Below are the longitudinal speed of sound, Poisson's ratio, density of states near the Fermi level and Fermi velocity of 6 crystals of space group R3m. All values were calculated with PBEsol using VASP. These calculations don't settle whether each crystal can be made. A few of them exist only on paper so far.

```json
[
  {"crystal": "CdHgTeSe", "longitudinal speed of sound (km/s)": 3.07, "Poisson's ratio": 0.3610, "DOS within 0.2 eV of the Fermi level (states/eV per atom)": 0.5, "mean Fermi velocity (×10⁵ m/s)": 5.4},
  {"crystal": "AlBSbAs", "longitudinal speed of sound (km/s)": 5.71, "Poisson's ratio": 0.2342, "DOS within 0.2 eV of the Fermi level (states/eV per atom)": 0.3, "mean Fermi velocity (×10⁵ m/s)": 4.7},
  {"crystal": "MgHgTeSe", "longitudinal speed of sound (km/s)": 3.20, "Poisson's ratio": 0.3539, "DOS within 0.2 eV of the Fermi level (states/eV per atom)": 0.3, "mean Fermi velocity (×10⁵ m/s)": 4.5},
  {"crystal": "GaInSbP", "longitudinal speed of sound (km/s)": 4.38, "Poisson's ratio": 0.2725, "DOS within 0.2 eV of the Fermi level (states/eV per atom)": 0.2, "mean Fermi velocity (×10⁵ m/s)": 3.9},
  {"crystal": "WMoGe", "longitudinal speed of sound (km/s)": 4.63, "Poisson's ratio": 0.3923, "DOS within 0.2 eV of the Fermi level (states/eV per atom)": 0.6, "mean Fermi velocity (×10⁵ m/s)": 3.4},
  {"crystal": "ZrTiC", "longitudinal speed of sound (km/s)": 6.51, "Poisson's ratio": 0.2517, "DOS within 0.2 eV of the Fermi level (states/eV per atom)": 0.5, "mean Fermi velocity (×10⁵ m/s)": 3.3}
]
```

Where the longitudinal speed of sound is higher, the Fermi velocity is usually lower. The trend does not hold for AlBSbAs compared with GaInSbP. With 5.71 km/s against 4.38 km/s, AlBSbAs has the higher longitudinal speed of sound, but its Fermi velocity of 4.7 ×10⁵ m/s is higher than that of GaInSbP, which is 3.9 ×10⁵ m/s. At the top end of the longitudinal speed of sound column is ZrTiC (6.51 km/s), and at the bottom end is CdHgTeSe (3.07 km/s).